I calculated bulk modulus, elastic constant C11 and mean nearest-neighbour distance for 14 crystals of the NiAs type with MACE-MPA-0, using MACE 0.3.16. The results are collected in the table below.

| crystal | bulk modulus (GPa) | C11 (GPa) | mean nearest-neighbour distance (Å) |
|---|---|---|---|
| SmGd | 39.65 | 74 | 3.5804 |
| AlSb | 51.23 | 73 | 2.8715 |
| AuSn | 73.34 | 91 | 2.8685 |
| NiTe | 92.98 | 146 | 2.6769 |
| PdSb | 100.52 | 134 | 2.7884 |
| PtBi | 101.20 | 127 | 2.8513 |
| NiSb | 108.54 | 186 | 2.6109 |
| PtSb | 120.30 | 160 | 2.7919 |
| NiS | 134.70 | 169 | 2.3808 |
| NbSe | 164.94 | 240 | 2.6415 |
| CoRh | 225.76 | 411 | 2.6078 |
| ZrN | 226.48 | 429 | 2.3081 |
| ZrC | 228.65 | 445 | 2.3500 |
| MoN | 358.72 | 471 | 2.1745 |

The bulk modulus and the elastic constant C11 tend to rise together: a higher bulk modulus usually comes with a higher elastic constant C11. An exception is PtBi: its bulk modulus (101.20 GPa) is higher than that of NiTe (92.98 GPa), yet its elastic constant C11 (127 GPa) is lower than that of NiTe (146 GPa). When only one element is replaced by the next heavier one in its group, the bulk modulus does not change in one direction: NiSb 108.54 GPa, PdSb 100.52 GPa, PtSb 120.30 GPa.